Below are 16 crystals of space group P1. Their band gap, volume per atom and effective hole mass come from calculations with r2SCAN, run in VASP. The mean atomic mass is not a calculated result. It follows directly from the formula of each crystal.

| crystal | band gap (eV) | volume per atom (Å³) | hole mass (mₑ) | mean atomic mass (u) |
|---|---|---|---|---|
| AlGa2In3Sb6 | 0.393 | 32.006 | 0.075 | 103.45 |
| Si3Ge5SnPb | 0.464 | 24.320 | 0.088 | 77.33 |
| Ga2In4As3P3 | 0.663 | 25.064 | 0.122 | 76.37 |
| Cd4SiGe3As4P4 | 0.865 | 23.501 | 0.148 | 69.95 |
| Be2SiGeAs3P | 0.896 | 18.774 | 0.229 | 46.81 |
| Al3Ga3As4P2 | 1.778 | 21.958 | 0.235 | 54.31 |
| Be2SiGeAs2P2 | 0.940 | 18.176 | 0.275 | 41.32 |
| Ga4Te5Se | 1.127 | 31.132 | 0.308 | 99.59 |
| Al5InSbAs3P2 | 1.681 | 23.855 | 0.317 | 54.85 |
| Al6GaBP8 | 1.664 | 19.227 | 0.350 | 30.64 |
| Li2AlGaTe2Se2 | 2.536 | 26.442 | 0.472 | 65.47 |
| Zr3HfS8 | 1.042 | 20.534 | 0.487 | 59.05 |
| Ga3InS6 | 2.276 | 22.876 | 0.938 | 51.63 |
| Mg3ZnCd2O6 | 1.819 | 13.248 | 1.088 | 38.26 |
| ZnCd5W2N8 | 1.625 | 14.856 | 1.289 | 69.20 |
| Al4In2WO12 | 3.224 | 10.382 | 1.565 | 37.55 |

Sorting the rows by mean atomic mass reveals a pattern. Crystals whose mean atomic mass is higher tend to have a volume per atom that is larger, though not in every case. The tendency does not hold everywhere. Take ZnCd5W2N8 and Ga3InS6. The mean atomic mass of ZnCd5W2N8 is 69.20 u and that of Ga3InS6 is 51.63 u, so ZnCd5W2N8 has the higher mean atomic mass. Even so, the volume per atom of ZnCd5W2N8 is smaller than that of Ga3InS6, 14.856 Å³ compared with 22.876 Å³. The largest volume per atom in this set belongs to AlGa2In3Sb6, and the smallest volume per atom belongs to Al4In2WO12. Their values are 32.006 Å³ and 10.382 Å³.